Crystals of two elements: minimum direct gap, formation energy and mean nearest-neighbour distance

For 13 crystals of two elements, the minimum direct gap, formation energy and mean nearest-neighbour distance were obtained from r2SCAN+D3(BJ) calculations carried out with GPAW 26.7.0, and the results are collected in the following table.

| crystal | minimum direct gap (eV) | formation energy (eV/atom) | mean nearest-neighbour distance (Å) |
|---|---|---|---|
| ZnSe (wurtzite) | 2.034 | -0.8307 | 2.4332 |
| GaS (R3m) | 2.210 | -0.8363 | 2.3359 |
| GaTe (P6_3/mmc) | 1.189 | -0.4272 | 2.5425 |
| GeS2 (P4_2/nmc) | 1.746 | -0.4565 | 2.2367 |
| MgSe2 (Pa-3) | 2.152 | -1.0177 | 2.4834 |
| CdTe (wurtzite) | 1.284 | -0.5197 | 2.8141 |
| GaN (wurtzite) | 2.380 | -0.6584 | 1.9585 |
| TeI2 (rutile) | 1.031 | -0.2320 | 2.9859 |
| GaSe (R3m) | 1.452 | -0.6885 | 2.4445 |
| NbBr4 (C2/m) | 1.099 | -1.2888 | 2.5338 |
| AlSb (wurtzite) | 1.459 | -0.2321 | 2.6566 |
| MgO (rock salt) | 5.822 | -3.0350 | 2.0957 |
| GaTe (C2/m) | 1.338 | -0.4306 | 2.5372 |

A larger mean nearest-neighbour distance is usually accompanied by a smaller minimum direct gap in this table. Not every pair follows the trend. AlSb, whose mean nearest-neighbour distance is larger than that of NbBr4 (2.6566 Å versus 2.5338 Å), has a minimum direct gap of 1.459 eV, which is larger than the 1.099 eV found for NbBr4. The minimum direct gap ranges from 1.031 eV for TeI2 to 5.822 eV for MgO.